Table of gap between filled and empty levels and maximum atomic spin moment for point defects in crystals that contain oxygen

The table below contains 8 point defects in crystals that contain oxygen, together with their gap between filled and empty levels and maximum atomic spin moment as calculated in VASP with HSE06. The crystal structures had been relaxed with r2SCAN before these calculations.

```
crystal	crystal structure	defect	gap between filled and empty levels (eV)	max. spin moment of an atom (μB)
LiNbO3	R3c	7.14% Te	1.0	0.3
ScAl2GaO6	Imm2	P-doped, cell of 40 atoms	1.8	0.3
HfO2	Pca2_1	12.5% Y	0.4	0.4
HfSiO4	I4_1/amd	Na-doped, cell of 36 atoms	0.0	0.4
Zr3TiO8	P-43m	6.25% N	0.0	0.5
Ta2O5	Cmmm	25% Mo	1.1	0.9
MgO	rock salt	Ni-doped, cell of 54 atoms	5.6	1.7
CrGaO3	R3c	25% Ge	0.0	3.2
```

Knowing the maximum atomic spin moment of a crystal in this table gives no clear indication of its gap between filled and empty levels.